**Comparing minimum optical phonon frequency, maximum zone-centre phonon frequency without LO shift and lattice parameter a in crystals of space group P4_2/nmc**

We calculated the minimum optical phonon frequency, maximum zone-centre phonon frequency without LO shift and lattice parameter a of 6 crystals of space group P4_2/nmc with LDA, using VASP. The results are shown in the table below. The mean atomic mass is not a result of the calculations. It follows directly from the chemical formula.

\begin{tabular}{lrrrr}
\hline
crystal & min. optical phonon at Γ (cm⁻¹) & max. phonon at Γ, no LO shift (cm⁻¹) & mean atomic mass (u) & a (Å) \\
\hline
TiO2 & -117.9 & 701.57 & 26.6 & 3.3430 \\
ZrO2 & 144.9 & 662.09 & 41.1 & 3.5629 \\
SnO2 & -54.6 & 719.85 & 50.2 & 3.5370 \\
HfO2 & 109.3 & 685.64 & 70.2 & 3.5272 \\
HfS2 & -64.9 & 387.24 & 80.9 & 4.2995 \\
HfSe2 & -44.0 & 237.00 & 112.1 & 4.5188 \\
\hline
\end{tabular}

In this table, a higher maximum zone-centre phonon frequency without LO shift mostly comes with a smaller lattice parameter a. We should read this as a tendency, since not every pair of crystals follows it. One exception is given by SnO2 and TiO2, with values of maximum zone-centre phonon frequency without LO shift of 719.85 cm⁻¹ and 701.57 cm⁻¹ and values of lattice parameter a of 3.5370 Å and 3.3430 Å. Here the crystal with the higher maximum zone-centre phonon frequency without LO shift, SnO2, has the larger lattice parameter a. Some frequencies in the table are listed as negative. This is the usual way to show an imaginary frequency, and it means the structure in this form is not stable.